**Results for crystals of space group Pmm2 that contain phosphorus: mean nearest-neighbour distance, formation energy and density**

We calculated mean nearest-neighbour distance, formation energy and density for 11 crystals of space group Pmm2 that contain phosphorus. The method was PET-OMAD-S and the program was UPET. The results are collected in the table below. Keep in mind that the mean atomic mass is fixed by the formula. It is not an outcome of the calculations.

| crystal | mean nearest-neighbour distance (Å) | formation energy (eV/atom) | density (g/cm³) | mean atomic mass (u) |
|---|---|---|---|---|
| TaWMo2P4 | 2.4503 | -0.7500 | 9.77 | 85.07 |
| Cd3BiP | 2.7150 | 0.1019 | 7.08 | 115.44 |
| Cd3SbP | 2.7067 | 0.0633 | 6.22 | 97.99 |
| Cd3AsP | 2.6746 | 0.0366 | 6.10 | 88.63 |
| AlTlAsP | 2.4661 | -0.1225 | 5.64 | 84.31 |
| Ga4Sb3P | 2.5060 | -0.1619 | 5.37 | 84.39 |
| BaPbPI | 2.9449 | -0.6329 | 4.51 | 125.60 |
| Al2Ga2PN3 | 1.9812 | -0.7479 | 4.31 | 33.30 |
| AlGaSbP | 2.4597 | -0.2404 | 4.27 | 62.36 |
| AlGaPN | 2.0627 | -0.5327 | 3.90 | 35.42 |
| Al4SbP3 | 2.4051 | -0.4218 | 3.00 | 40.33 |

Sorting the rows by mean atomic mass reveals a pattern. Crystals whose mean atomic mass is higher tend to have a mean nearest-neighbour distance that is larger, though not in every case. The tendency does not hold everywhere. Take TaWMo2P4 and AlTlAsP. The mean atomic mass of TaWMo2P4 is 85.07 u and that of AlTlAsP is 84.31 u, so TaWMo2P4 has the higher mean atomic mass. Even so, the mean nearest-neighbour distance of TaWMo2P4 is smaller than that of AlTlAsP, 2.4503 Å compared with 2.4661 Å. The series Cd3AsP 2.6746 Å, Cd3SbP 2.7067 Å, Cd3BiP 2.7150 Å follows one element down its group. Step by step, the mean nearest-neighbour distance rises.